Calculations with PBE, run in VASP 6.6.1, provide the degree of spin polarisation near the Fermi level, maximum atomic spin moment and volume per atom of the 9 crystals of space group R-3c below. The mean atomic mass does not come from the calculations. It follows from the formula.

| crystal | degree of spin polarisation (%) | mean atomic mass (u) | max. spin moment of an atom (μB) | volume per atom (Å³) |
|---|---|---|---|---|
| TlFeO3 | 49.07 | 62 | 2.791 | 11.35 |
| PrTiO3 | 72.84 | 47 | 2.181 | 12.21 |
| Mn2S3 | 73.62 | 41 | 1.955 | 15.00 |
| YTiO3 | 87.31 | 37 | 0.795 | 11.77 |
| ScTiO3 | 87.85 | 28 | 0.748 | 11.10 |
| RuH3 | 9.79 | 26 | 0.326 | 6.48 |
| FeCO3 | 100.00 | 23 | 3.568 | 9.90 |
| MnBO3 | 100.00 | 23 | 3.775 | 9.20 |
| VBO3 | 100.00 | 22 | 1.918 | 9.12 |

Crystals with a higher degree of spin polarisation near the Fermi level tend to have a lower mean atomic mass, though not in every case. One exception involves Mn2S3 and RuH3. The degree of spin polarisation near the Fermi level of Mn2S3 (73.62 %) exceeds that of RuH3 (9.79 %), while its mean atomic mass (41 u) is higher than that of RuH3 (26 u).